### A comparison of minimum optical phonon frequency and mean nearest-neighbour distance among crystals that contain indium

Here we give the minimum optical phonon frequency and mean nearest-neighbour distance for 19 crystals that contain indium. These are calculated values, obtained with PBEsol in the unnamed plane-wave code. Unlike the other columns, the mean atomic mass comes from the formula alone, not from the calculations.

| crystal | structure | min. optical phonon at Γ (cm⁻¹) | mean nearest-neighbour distance (Å) | mean atomic mass (u) |
|---|---|---|---|---|
| Al2InBi2As | Cm | 28 | 2.598 | 110.3 |
| InBiS2 | P-6m2 | −49 | 2.705 | 97.0 |
| InAlSb2 | R3m | 38 | 2.703 | 96.3 |
| InAgSe2 | P4/nmm | 27 | 2.731 | 95.2 |
| InAuS2 | I-42d | −27 | 2.479 | 94.0 |
| In7As6P | R3 | 55 | 2.605 | 91.7 |
| In5CuSe8 | F-43m | 33 | 2.581 | 90.7 |
| Al2InBiAs2 | P3m1 | 23 | 2.564 | 87.9 |
| ScInSe2 | R3m | 50 | 2.812 | 79.4 |
| In5AsP4 | I-4 | 67 | 2.554 | 77.3 |
| YInAsN | P3m1 | 79 | 2.309 | 73.2 |
| InNi3 | I4/mmm | 151 | 2.575 | 72.7 |
| Ga2InAsN2 | P3m1 | 66 | 2.096 | 59.5 |
| InAg2BS4 | I-4 | 28 | 2.146 | 58.7 |
| MgHfIn2O6 | P-3m1 | 64 | 2.089 | 52.8 |
| AlGaIn2S6 | R3 | 73 | 2.445 | 51.9 |
| MgTi4InC2 | P-6m2 | 64 | 2.337 | 44.3 |
| In2SiF6 | Fm-3m | 39 | 1.994 | 41.3 |
| Mg3InC | Pm-3m | 131 | 2.413 | 39.9 |

At the two ends of the minimum optical phonon frequency range stand InNi3, at the top with 151 cm⁻¹, and InBiS2, at the bottom with −49 cm⁻¹. Where the minimum optical phonon frequency is higher, the mean atomic mass is usually lower. Compare YInAsN and In2SiF6. The minimum optical phonon frequency of YInAsN (79 cm⁻¹) is higher than that of In2SiF6 (39 cm⁻¹), but the mean atomic mass of YInAsN (73.2 u) is higher than that of In2SiF6 (41.3 u). The 3 crystals that contain bismuth have a mean minimum optical phonon frequency of 1 cm⁻¹, compared with 59 cm⁻¹ for the rest. The phonon frequencies below include negative numbers. These are the usual way of writing imaginary frequencies, and their presence means that this form of the structure is not stable. Some of the crystals considered here exist only on paper, and calculations like these do not show which of them can be made.